Calculated volume per atom, lattice parameter c and band gap of crystals of space group C2/c

This entry collects volume per atom, lattice parameter c and band gap for 6 crystals of space group C2/c. The values come from optB88-vdW calculations carried out in SIESTA.

```json
[
  {"crystal": "IrRu2", "volume per atom (Å³)": 14.10, "c (Å)": 5.133, "band gap (eV)": 0.00},
  {"crystal": "LaNbO4", "volume per atom (Å³)": 14.13, "c (Å)": 5.242, "band gap (eV)": 3.59},
  {"crystal": "MgSiO3", "volume per atom (Å³)": 11.01, "c (Å)": 5.376, "band gap (eV)": 4.58},
  {"crystal": "MgTiO3", "volume per atom (Å³)": 12.69, "c (Å)": 5.720, "band gap (eV)": 3.91},
  {"crystal": "TiGa2O5", "volume per atom (Å³)": 10.55, "c (Å)": 7.029, "band gap (eV)": 2.24},
  {"crystal": "BaN2", "volume per atom (Å³)": 18.48, "c (Å)": 7.296, "band gap (eV)": 0.00}
]
```

The lattice parameter c ranges from 5.133 Å for IrRu2 to 7.296 Å for BaN2. Knowing the lattice parameter c of a crystal in this set gives little indication of its band gap.